### Calculated band gap and ionisation energy for films that contain bromine

The values in the following table are band gap and ionisation energy for 12 films that contain bromine, all computed with HSEsol in VASP. All structures had first been relaxed using PBEsol.

| crystal | crystal structure | film | band gap (eV) | ionisation energy (eV) |
|---|---|---|---|---|
| Rb2Ag5Br7(110) | – | 14 Å, Rb at the surface | 1.84 | 2.830 |
| Na2Ag5Br7(110) | – | 14 Å, Na at the surface | 2.50 | 5.449 |
| LiCrPBr(11-20) | P3m1 | 5.3 Å | 1.24 | 5.549 |
| Na4H2BrCl(11-20) | – | 7 Å, Br at the surface | 4.28 | 5.783 |
| Ge4Br(111) | – | 13 Å, H-capped, Br at the surface | 0.85 | 5.908 |
| AgBr(110) | – | 14 Å, Ag at the surface | 1.92 | 6.272 |
| Sc2BiBrO4(101) | P4/mmm | 10.8 Å | 3.76 | 6.304 |
| LiCuBr2(100) | Pmn2_1 | 8.0 Å | 3.70 | 6.409 |
| Sc2BiSeBrO3(101) | – | 7 Å, Se at the surface | 3.48 | 6.894 |
| Sc2BiSBrO3(101) | – | 7 Å, S at the surface | 3.90 | 7.219 |
| KBrO3(11-20) | R3m | 8.9 Å | 5.67 | 7.698 |
| Ca2BrF3(010) | – | 7 Å, Br at the surface | 6.47 | 8.433 |

- Broadly, a larger band gap comes with a higher ionisation energy in this table, although the pattern is not strict.
- The tendency does not hold for Na4H2BrCl(11-20) and Sc2BiSeBrO3(101). Although Na4H2BrCl(11-20) has the larger band gap, 4.28 eV compared with 3.48 eV, its ionisation energy of 5.783 eV is lower than the 6.894 eV of Sc2BiSeBrO3(101).
- Among the 3 crystals that contain silver, the mean band gap is 2.09 eV, compared with 3.71 eV for the remaining ones.